## Computed elastic constant C13, formation energy and elastic constant C33 for crystals of three elements

Here we collect elastic constant C13, formation energy and elastic constant C33 of 10 crystals of three elements, each value calculated with PET-OMat-S using UPET.

```
crystal   structure  C13 (GPa)  formation energy (eV/atom)  C33 (GPa)
K3Ag3Bi2      P-6m2          9                        0.00       18.2
MgPtAs2         R3m         50                       -0.10       56.1
LiAlGe       I4_1md         36                       -0.05      123.1
LaFe3Sn2     P6/mmm         31                       -0.04      146.1
CrAgS2          R3m         56                       -0.48      152.3
HfVGe2         R-3m        125                       -0.24      152.9
LaZn3C2      P6/mmm         56                        0.65      231.2
Al3CoRh4       P3m1        114                       -0.47      363.7
MgTiN2         P3m1         67                       -1.23      394.8
ZrMo2N3      P6_322        203                       -0.79      624.1
```

The formation energy is highest for LaZn3C2 (0.65 eV/atom) and lowest for MgTiN2 (-1.23 eV/atom). We see a general tendency for a higher elastic constant C13 to go with a lower formation energy. Not every pair follows the pattern. For LaZn3C2 and LiAlGe, the elastic constants C13 are 56 GPa and 36 GPa, so LaZn3C2 has the higher elastic constant C13, yet the formation energies are 0.65 eV/atom and -0.05 eV/atom, and the formation energy of LaZn3C2 is the higher one.